For each of 16 crystals that contain tin, the table gives the formation energy, Poisson's ratio and Young's modulus, computed with SevenNet-0 using the SevenNet 0.13.0 code.

```
crystal        structure  formation energy (eV/atom)  Poisson's ratio  Young's modulus (GPa)
Mg2HfSnO6             R3                      -2.663           0.2834                 203.28
Ba3ZrSn2O9        P4/mmm                      -2.583           0.2538                 210.19
KTlSnF6             P3m1                      -2.482           0.3338                  23.73
ThSn2O6            P-31m                      -2.379           0.3303                 152.30
BaAl2SnO6         P4/mmm                      -2.263           0.4192                  82.88
SiGeSnO6              Cc                      -2.005           0.2555                 119.09
SiGe2SnO8            P-1                      -1.853           0.2659                 299.14
Cd4SiSnO8           C2/m                      -1.485           0.3644                 105.28
In6IrSn2O8         Fm-3m                      -1.278           0.4026                  56.20
Mg2SnSe3           P-3m1                      -0.923           0.2944                  68.59
Li2ZnSnS4            I-4                      -0.906           0.2973                  43.78
ZrHfSnSe6           P3m1                      -0.887           0.3818                  42.91
Mg2SiSnN4           P2_1                      -0.775           0.2827                 183.40
Zr2Sn2Te3SeS4         Pm                      -0.766           0.3116                  25.69
Si10GeSn              Cm                       0.035           0.2909                  98.61
Ge3Sn3N8            R-3m                       0.100           0.2949                 211.71
```

Knowing the formation energy of a crystal in this table tells one little about its Young's modulus.